Calculated electron affinity, minimum direct gap and ionisation energy for films that contain zinc

The table below covers 8 films that contain zinc and gives the electron affinity, minimum direct gap and ionisation energy of each. PBE calculations in GPAW supply every value. A prior relaxation with LDA provides the crystal structures for these calculations.

| crystal | crystal structure | film | electron affinity (eV) | minimum direct gap (eV) | ionisation energy (eV) |
|---|---|---|---|---|---|
| ZnCdSb3I(010) | Cc | 5.0 Å | 3.28 | 0.998 | 4.15 |
| LiZnSb(11-20) | P6_3mc | 4.3 Å | 3.20 | 0.972 | 4.16 |
| ZnSnSb2(110) | I-42d | 4.4 Å | 4.25 | 0.855 | 4.73 |
| HgZnTe2(11-20) | R3m | 8.8 Å | 3.72 | 1.244 | 4.96 |
| ZnCd2Te2Se(010) | Imm2 | 4.3 Å | 3.33 | 1.744 | 5.07 |
| ZnSnP2(110) | I-42d | 7.9 Å | 4.42 | 1.173 | 5.10 |
| Mg2ZnCdO4(11-20) | P3m1 | 6.6 Å | 3.88 | 1.806 | 5.68 |
| ZnSnO3(001) | C2/m | 11.6 Å | 6.00 | 1.763 | 7.70 |

ZnCdSb3I(010) shows the lowest ionisation energy (4.15 eV), while ZnSnO3(001) shows the highest (7.70 eV). The data show a tendency for the minimum direct gap to follow the ionisation energy, so crystals with a higher ionisation energy mostly show a larger minimum direct gap. ZnSnSb2(110) breaks the pattern relative to ZnCdSb3I(010). Its ionisation energy is higher (4.73 eV against 4.15 eV), while its minimum direct gap is smaller (0.855 eV against 0.998 eV). Averaged over the 3 crystals that contain antimony, the ionisation energy comes to 4.35 eV. The other crystals give a mean of 5.70 eV.